Results for crystals of two elements: densities of states near the Fermi level

I ran RPBE calculations in Quantum ESPRESSO for 9 crystals of two elements, and the table gives the resulting densities of states near the Fermi level. These values refer to structures relaxed beforehand with PBE. The mean atomic mass requires no calculation beyond the formula itself.

```
crystal,DOS within 0.2 eV of the Fermi level (states/eV per atom),mean atomic mass (u)
SiPb (wurtzite),0.065,118
In2Sn5 (C2/m),0.513,118
Mg3W2 (Fmmm),0.480,88
CrAs (Pnma),0.434,63
MnNi3 (Cu3Au type),0.931,58
Al4Ni3 (C2/m),0.510,41
Al5Ag (C2/m),0.342,40
TiSi2 (Fddd),0.371,35
Al5Ni (C2/m),0.383,32
```

SiPb shows the lowest density of states near the Fermi level (0.065 states/eV per atom), and MnNi3 the highest (0.931 states/eV per atom). Within this table, knowing the density of states near the Fermi level of a crystal tells one little about its mean atomic mass.